This table holds calculated values of the lattice parameter c, density and volume per atom for 6 crystals of space group Imm2 that contain oxygen. The calculations were done in UPET 0.3.1 at the PET-OMat-S+D3(BJ) level.

```
crystal     c (Å)  density (g/cm³)  volume per atom (Å³)
NaNO2      5.5606            2.174                13.177
LaScAl2O6  5.2305            5.380                10.303
BaCaZr2O6  5.8270            5.401                14.015
ZrHfTi2O8  6.2018            5.887                11.599
ScSn2BiO6  6.1360            6.500                15.005
ZrTiPb2O6  5.8315            7.962                13.545
```

ZrHfTi2O8 has the largest lattice parameter c of the table, 6.2018 Å. At the other end is LaScAl2O6, with 5.2305 Å. There is a general tendency for the density to be higher in crystals whose lattice parameter c is larger. An exception appears with ZrHfTi2O8 and ZrTiPb2O6. The density of ZrHfTi2O8 is lower (5.887 g/cm³, against 7.962 g/cm³ for ZrTiPb2O6), even though ZrHfTi2O8 has the larger lattice parameter c (6.2018 Å, against 5.8315 Å). Although BaCaZr2O6 and ZrTiPb2O6 share nearly the same lattice parameter c, 5.8270 Å and 5.8315 Å, they differ clearly in density, which is 5.401 g/cm³ for BaCaZr2O6 and 7.962 g/cm³ for ZrTiPb2O6. The 3 crystals that contain zirconium have a mean lattice parameter c of 5.9534 Å, while the others have a mean of 5.6424 Å.